Crystals that contain carbon, with calculated maximum zone-centre phonon frequency without LO shift, elastic constant C33 and Poisson's ratio

Calculated data: maximum zone-centre phonon frequency without LO shift, elastic constant C33 and Poisson's ratio of 11 crystals that contain carbon. Method: PET-OMAD-S+D3(BJ). Program: UPET.

| crystal | max. phonon at Γ, no LO shift (cm⁻¹) | C33 (GPa) | Poisson's ratio |
|---|---|---|---|
| Si5PbC6 (P31m) | 887.6 | 498 | 0.200 |
| TiSi3C4 (R3m) | 874.8 | 443 | 0.307 |
| HfSiC2 (R3m) | 789.0 | 346 | 0.359 |
| HfSiC2 (P6_3mc) | 848.4 | 273 | 0.349 |
| TiSiC2 (P6_3mc) | 805.6 | 294 | 0.322 |
| Si5SnC6 (P31m) | 878.2 | 493 | 0.192 |
| Hf2Si3C5 (P3m1) | 894.3 | 389 | 0.379 |
| ZrSiC2 (R3m) | 775.7 | 337 | 0.352 |
| Si4SnC5 (P3m1) | 918.4 | 500 | 0.201 |
| TiSiC2 (P3m1) | 839.3 | 354 | 0.314 |
| TiSi3C4 (P3m1) | 873.4 | 420 | 0.269 |

The Poisson's ratio of Hf2Si3C5 is 0.379, the highest here. The Poisson's ratio of Si5SnC6 is 0.192, the lowest here. There is a tendency here. Crystals with a higher Poisson's ratio usually have a lower elastic constant C33. Compare Hf2Si3C5 with TiSiC2 (P6_3mc). Hf2Si3C5 has the higher Poisson's ratio (0.379 against 0.322), but its elastic constant C33 is higher (389 GPa against 294 GPa).